Volume per atom, band gap on the k-point mesh and formation energy for crystals of space group R-3m that contain fluorine

For 7 crystals of space group R-3m that contain fluorine, the table shows volume per atom, band gap on the k-point mesh and formation energy. These are results of PBE+U calculations run in VASP 6.6.1. Gaps under 0.1 eV are given as zero.

\begin{tabular}{lrrr}
\hline
crystal & volume per atom (Å³) & gap on the k-point mesh (eV) & formation energy (eV/atom) \\
\hline
K2SrMn2F8 & 18.8 & 3.5 & -3.164 \\
Cs2NaCrF6 & 18.1 & 4.1 & -3.121 \\
Cs4BaFe3F12 & 20.2 & 3.2 & -2.998 \\
Rb4CaNi3F12 & 16.3 & 5.8 & -2.926 \\
Rb2Fe3SnF12 & 17.7 & 1.9 & -2.786 \\
Rb4ZnFe3F12 & 16.1 & 2.6 & -2.774 \\
Cs2CrNi3F12 & 15.6 & 0.0 & -2.640 \\
\hline
\end{tabular}

The smallest volume per atom is that of Cs2CrNi3F12, 15.6 Å³. The largest is that of Cs4BaFe3F12, 20.2 Å³. On the whole, the formation energy is lower where the volume per atom is larger. One exception: Cs4BaFe3F12 has a larger volume per atom than K2SrMn2F8, 20.2 Å³ against 18.8 Å³, but a higher formation energy, -2.998 eV/atom against -3.164 eV/atom. Mean volume per atom: 16.7 Å³ for the 3 crystals that contain rubidium, 18.2 Å³ for the rest.